Calculated Fermi velocity and formation energy of crystals that contain silicon

Table contents: Fermi velocity and formation energy of 8 crystals that contain silicon, from WC calculations performed with GPAW.

| crystal | structure | mean Fermi velocity (×10⁵ m/s) | formation energy (eV/atom) |
|---|---|---|---|
| CrSi2 | fluorite | 3.87 | 0.157 |
| SiSn | CsCl type | 13.51 | 0.404 |
| TaNiSi | half-Heusler | 3.80 | -0.375 |
| SiSn | rock salt | 12.89 | 0.270 |
| AuSi | NiAs type | 8.63 | 0.102 |
| TaPtSi | half-Heusler | 2.69 | -0.318 |
| In2Si | antifluorite | 9.15 | 0.224 |
| WSiC2 | P3m1 | 4.62 | 0.289 |

Crystals with a higher formation energy tend to have a higher Fermi velocity. For WSiC2 and In2Si the trend does not hold: WSiC2 has the higher formation energy (0.289 eV/atom, 0.224 eV/atom for In2Si), and its Fermi velocity of 4.62 ×10⁵ m/s is lower than the 9.15 ×10⁵ m/s of In2Si. The highest Fermi velocity is found for SiSn (CsCl type), the lowest Fermi velocity for TaPtSi.